## Calculated minimum direct gaps of crystals that contain scandium

The table collects calculated minimum direct gaps for 7 crystals that contain scandium. The method was r2SCAN, and the program VASP. The geometries were not relaxed with the method used here but beforehand with PBE. The mean atomic mass needs no calculation of this kind, since it follows from the formula alone.

\begin{tabular}{lrrr}
\hline
crystal & structure & mean atomic mass (u) & minimum direct gap (eV) \\
\hline
Y4Sc2GaInN8 & Pm & 46.4 & 1.230 \\
LuScO3 & I4/mcm & 53.6 & 1.882 \\
Y2ScInN4 & R-3m & 49.2 & 1.916 \\
ScTaO4 & P-4m2 & 48.3 & 3.297 \\
LaScO3 & P2/m & 46.4 & 3.481 \\
ScAlGa2O6 & R3 & 30.7 & 4.602 \\
Y2ScAlO6 & R3 & 34.6 & 5.212 \\
\hline
\end{tabular}

Of all the crystals listed, Y2ScAlO6 has the largest minimum direct gap (5.212 eV) and Y4Sc2GaInN8 the smallest (1.230 eV). There is a tendency for mean atomic mass and minimum direct gap to run in opposite directions: a higher mean atomic mass generally comes with a smaller minimum direct gap. Not every pair fits, however. For Y2ScInN4 and Y4Sc2GaInN8 the mean atomic mass is 49.2 u and 46.4 u, and the minimum direct gap is 1.916 eV and 1.230 eV, so the higher mean atomic mass here goes with the larger minimum direct gap.